Calculated densities of states near the Fermi level for crystals of two elements

The table contains 18 crystals of two elements together with their densities of states near the Fermi level, which were calculated with r2SCAN+rVV10 in VASP. The crystal structures used here had been relaxed beforehand with r2SCAN. No calculation was needed for the mean atomic mass, as it was obtained from the formula of each crystal.

| crystal | DOS within 0.2 eV of the Fermi level (states/eV per atom) | mean atomic mass (u) |
|---|---|---|
| Al3Ir (R-3m) | 0.37 | 68.29 |
| WGe2 (I4/mmm) | 0.20 | 109.70 |
| HgPt3 (Cu3Au type) | 0.96 | 196.46 |
| Cr2In (I4/mmm) | 0.78 | 72.94 |
| SiC (Pmma) | 0.13 | 20.05 |
| Hf2Al3 (Fdd2) | 0.47 | 87.59 |
| AlRu7 (P-6m2) | 0.76 | 91.81 |
| MgPt (CsCl type) | 0.47 | 109.69 |
| SnAs (rock salt) | 0.31 | 96.82 |
| Ti2Ni (I4/mcm) | 1.34 | 51.48 |
| WN (wurtzite) | 0.66 | 98.92 |
| Co2As (P4/nmm) | 0.64 | 64.26 |
| TaW6 (R-3) | 0.35 | 183.43 |
| Si3C (R3m) | 0.16 | 24.07 |
| Co2Si (P6_3/mmc) | 0.75 | 48.65 |
| Al5Ni (P2/m) | 0.35 | 32.27 |
| RhGe (zinc blende) | 0.37 | 87.77 |
| TiMo (Cmmm) | 1.12 | 71.91 |

No clear relation between density of states near the Fermi level and mean atomic mass could be seen in this table. The highest density of states near the Fermi level in the table was found for Ti2Ni, at 1.34 states/eV per atom, while the lowest density of states near the Fermi level was that of SiC, at 0.13 states/eV per atom.